### Work function, mean nearest-neighbour distance and density of states near the Fermi level across sheets that contain sulfur

The table below lists the work function, mean nearest-neighbour distance and density of states near the Fermi level of 6 sheets that contain sulfur, calculated with optB88-vdW in SIESTA.

```
crystal                  form  work function (eV)  mean nearest-neighbour distance (Å)  DOS within 0.2 eV of the Fermi level (states/eV per atom)
CrCoS2Br2        single layer                 5.9                                2.372                                                      0.239
FeS              single layer                 4.9                                2.188                                                      0.541
ZrMoS4           single layer                 6.2                                2.478                                                      0.629
NiSBr                2 layers                 5.5                                2.330                                                      0.665
TaS2       parallel, S over S                 6.1                                2.489                                                      0.802
VS2              single layer                 5.7                                2.371                                                      0.822
```

The largest work function in the set belongs to ZrMoS4 (6.2 eV), and the smallest belongs to FeS (4.9 eV). As a rule, though with exceptions, a crystal whose work function is larger also has a larger mean nearest-neighbour distance. Among the crystals that break the pattern are ZrMoS4 and TaS2, where a larger work function for ZrMoS4 (6.2 eV against 6.1 eV) goes with a smaller mean nearest-neighbour distance (2.478 Å against 2.489 Å).